# Films with (111) faces, calculated surface energy, density of states near the Fermi level and mean nearest-neighbour distance

The table lists the surface energy, density of states near the Fermi level and mean nearest-neighbour distance of 9 films with (111) faces, calculated with PBEsol in VASP.

| crystal | crystal structure | film | surface energy (J/m²) | DOS within 0.2 eV of the Fermi level (states/eV per atom) | mean nearest-neighbour distance (Å) |
|---|---|---|---|---|---|
| Mo(111) | bcc | 9.9 Å | 3.31 | 0.74 | 2.567 |
| Ni3Si(111) | Cu3Au type | 4.0 Å | 2.17 | 1.12 | 2.391 |
| Zr(111) | fcc | 7.7 Å | 1.69 | 1.70 | 3.067 |
| MgZr3(111) | Cu3Au type | 7.7 Å | 1.68 | 1.64 | 3.033 |
| Cu(111) | fcc | 16.5 Å | 1.58 | 0.31 | 2.511 |
| AgPt3(111) | Cu3Au type | 9.1 Å | 1.51 | 0.86 | 2.750 |
| Al2Cu(111) | antifluorite | 6.6 Å | 1.39 | 0.55 | 2.445 |
| Pr(111) | fcc | 5.2 Å | 1.07 | 6.80 | 3.177 |
| Al3Rh(111) | Cu3Au type | 11.1 Å | 0.82 | 0.32 | 2.625 |

Of all entries, Pr(111) has the highest density of states near the Fermi level, at 6.80 states/eV per atom, and Cu(111) the lowest, at 0.31 states/eV per atom. On the whole, sorting by density of states near the Fermi level also sorts by mean nearest-neighbour distance, with some departures. The tendency fails for Ni3Si(111) and Al3Rh(111). Although Ni3Si(111) has the higher density of states near the Fermi level (1.12 states/eV per atom against 0.32 states/eV per atom), its mean nearest-neighbour distance is smaller (2.391 Å against 2.625 Å).